# A table of band gaps for crystals of space group R3m that contain tellurium

We calculated the band gaps of 12 crystals of space group R3m that contain tellurium with HSE06, using VASP, and collected the results in the table. The structures used here come from an earlier relaxation with PBE+D3(BJ), a different method. The formula alone determines the mean atomic mass, so that column is not a result of the calculations.

```
crystal    band gap (eV)  mean atomic mass (u)
MoTeS              0.779                    85
GaInTeS            0.713                    86
Sb2TeSeS           0.705                    96
SbAsTeSe2          0.549                    96
Sb3AsTe5S          0.480                   111
InSbTe2Se          0.446                   114
ZnPbTeSe           0.910                   120
InTe               0.815                   121
BiSb3Te5S          0.400                   124
Bi4Te3S3           0.541                   131
Bi2Te2Se           0.716                   150
Bi7SbTe12          0.510                   156
```

The band gap ranges from 0.400 eV for BiSb3Te5S up to 0.910 eV for ZnPbTeSe. There is no clear tendency between mean atomic mass and band gap among these crystals. The 6 crystals that contain antimony have a mean band gap of 0.515 eV, the others one of 0.746 eV.